# Young's modulus, bulk modulus, maximum zone-centre phonon frequency without LO shift and minimum optical phonon frequency of crystals that contain aluminium

Here you will find 8 crystals that contain aluminium, each with its Young's modulus, bulk modulus, maximum zone-centre phonon frequency without LO shift and minimum optical phonon frequency. None of these values are measured. They come from PET-MAD-S 1.6 calculations run in UPET.

| crystal | Young's modulus (GPa) | bulk modulus (GPa) | max. phonon at Γ, no LO shift (cm⁻¹) | min. optical phonon at Γ (cm⁻¹) |
|---|---|---|---|---|
| Y2Sc3AlN6 (C2/m) | 318.1 | 178.3 | 652 | -125.84 |
| Al6GaAs6N (Cm) | 111.5 | 75.9 | 626 | 63.10 |
| AlGa2SbAs2 (Cm) | 92.2 | 60.6 | 365 | 54.85 |
| AlIn5As2P4 (Cm) | 78.0 | 63.5 | 373 | 43.87 |
| AlInAsP (Pmm2) | 88.2 | 67.2 | 393 | 83.48 |
| Al4PN3 (P-43m) | 253.0 | 169.2 | 607 | 269.32 |
| GaAlN2 (R-3m) | 423.7 | 254.6 | 771 | 136.02 |
| Al3GaInP5 (Imm2) | 110.5 | 76.7 | 467 | 68.75 |

As a rule, the bulk modulus is higher where the maximum zone-centre phonon frequency without LO shift is higher. This is a tendency, not a strict law. Compare Al6GaAs6N with Al4PN3. Although Al6GaAs6N has the higher maximum zone-centre phonon frequency without LO shift (626 cm⁻¹, against 607 cm⁻¹), its bulk modulus of 75.9 GPa is lower than the 169.2 GPa of Al4PN3. Of the crystals in the table, 4 contain nitrogen. Their maximum zone-centre phonon frequency without LO shift averages 664 cm⁻¹, while the other crystals average 400 cm⁻¹. In the phonon table, a negative frequency stands for an imaginary one. If you see such a value, the structure is not stable in the form given here.